**Calculated density and mean nearest-neighbour distance for crystals that contain tungsten**

PET-OMat-S calculations in UPET gave the density and mean nearest-neighbour distance listed here for 14 crystals that contain tungsten. The mean atomic mass needed no calculation beyond the formula.

| crystal | structure | density (g/cm³) | mean nearest-neighbour distance (Å) | mean atomic mass (u) |
|---|---|---|---|---|
| NaW3O9 | P6/mmm | 6.31 | 2.003 | 55.3 |
| MgMnW2O8 | P2 | 6.73 | 1.926 | 47.9 |
| Ba2MgWO6 | Fm-3m | 6.90 | 2.172 | 57.9 |
| Zn3WN4 | Pmn2_1 | 7.18 | 1.947 | 54.5 |
| Hf3WO8 | C222 | 8.33 | 2.062 | 70.6 |
| WP | P6_3/mmc | 9.89 | 2.373 | 107.4 |
| V2Co9W | R3m | 10.15 | 2.462 | 68.0 |
| RuWP2 | Pmn2_1 | 10.15 | 2.423 | 86.7 |
| NbWMoC3 | P3m1 | 10.39 | 2.206 | 68.1 |
| WMo3 | Cmme | 12.32 | 2.737 | 117.9 |
| Co3Ni3W2 | Pmmm | 12.71 | 2.519 | 90.1 |
| Ta4WC5 | R-3m | 14.51 | 2.220 | 96.8 |
| CoW2 | fluorite | 14.82 | 2.495 | 142.2 |
| TaW | Cmm2 | 17.72 | 2.778 | 182.4 |

- The mean nearest-neighbour distance ranged from 1.926 Å for MgMnW2O8 to 2.778 Å for TaW.
- A tendency showed between mean atomic mass and mean nearest-neighbour distance: the two mostly rose together.
- Against this tendency, Ta4WC5 had a higher mean atomic mass than V2Co9W (96.8 u and 68.0 u) but a smaller mean nearest-neighbour distance (2.220 Å and 2.462 Å).